## Computed mean nearest-neighbour distance, density and minimum direct gap of crystals of space group P3m1

For 15 crystals of space group P3m1, mean nearest-neighbour distance, density and minimum direct gap were calculated with PBEsol in Quantum ESPRESSO. The table sums up what came out.

| crystal | mean nearest-neighbour distance (Å) | density (g/cm³) | minimum direct gap (eV) |
|---|---|---|---|
| BaMg2AsP | 2.77 | 3.800 | 1.68 |
| Hg2Pb2SeS3 | 2.66 | 6.762 | 0.19 |
| SiGe5 | 2.42 | 4.867 | 0.31 |
| Al3GaAs2P2 | 2.40 | 3.488 | 1.29 |
| Ga5InP6 | 2.37 | 4.297 | 0.85 |
| Zn6SeS5 | 2.32 | 4.445 | 1.56 |
| NaYSO | 2.27 | 2.664 | 3.39 |
| InBSbP | 2.20 | 5.399 | 0.49 |
| CsKSnF6 | 2.19 | 4.254 | 5.48 |
| BaGaSiH | 2.13 | 4.912 | 0.89 |
| CaGaGeH | 2.08 | 4.516 | 0.83 |
| SiSnC2 | 1.97 | 5.429 | 1.98 |
| Ga5InN6 | 1.96 | 6.305 | 0.80 |
| Al4GaBN6 | 1.81 | 3.807 | 3.49 |
| ScAlBN3 | 1.76 | 3.416 | 2.69 |

CsKSnF6 comes out on top for minimum direct gap with 5.48 eV, while Hg2Pb2SeS3 sits at the bottom with 0.19 eV. Sorting by minimum direct gap mostly sorts by density in reverse: crystals with a larger minimum direct gap generally show a lower density. Compare SiSnC2 with Ga5InP6: SiSnC2 has the larger minimum direct gap, 1.98 eV against 0.85 eV, and still its density is higher, 5.429 g/cm³ against 4.297 g/cm³.